Films that contain potassium: band gap and electron affinity

For 15 films that contain potassium, the band gap and electron affinity given below were calculated at the r2SCAN level using VASP 6.6.1. The crystal structures had been relaxed beforehand with PBE.

```
crystal            crystal structure                     film  band gap (eV)  electron affinity (eV)
K2HCl(11-20)                    R-3m                    8.6 Å          3.588                    0.59
K3P(0001)                   P6_3/mmc                   20.3 Å          0.517                    1.55
KYS2(11-20)                     R-3m                    8.1 Å          2.926                    1.99
K2IBr(110)                    P4/mmm                   14.8 Å          4.010                    1.50
KCl(110)                   CsCl type                   16.3 Å          5.056                    0.80
K2Si2Pb2O7(10-10)                P-3                   14.9 Å          3.491                    1.43
K2PdCl6(111)                   Fm-3m                    5.7 Å          1.700                    5.52
KBH4(110)                      F-43m                    9.5 Å          6.098                    0.71
K2SiBrF5(110)                      –  12 Å, Br at the surface          2.281                    2.03
KNaCl2(11-20)                   R-3m                   10.6 Å          5.077                    1.17
KF(001)                    rock salt                   16.3 Å          5.996                    0.34
KCaCO3F(11-20)                 P-6m2                   10.3 Å          4.661                    1.36
K2PtF6(10-10)                  P-3m1                   15.3 Å          2.889                    3.41
KClO3(100)                      Pnma                   13.8 Å          5.819                    0.98
K2SiF6(110)                        –   12 Å, F at the surface          7.781                    1.01
```

Of all entries, the band gap is largest for K2SiF6(110), at 7.781 eV, and smallest for K3P(0001), at 0.517 eV. Crystals with a larger electron affinity tend to have a smaller band gap. The tendency does not hold for KNaCl2(11-20) compared with K2HCl(11-20). Although the electron affinity of KNaCl2(11-20) is larger, 1.17 eV as opposed to 0.59 eV, its band gap of 5.077 eV is larger than the 3.588 eV of K2HCl(11-20).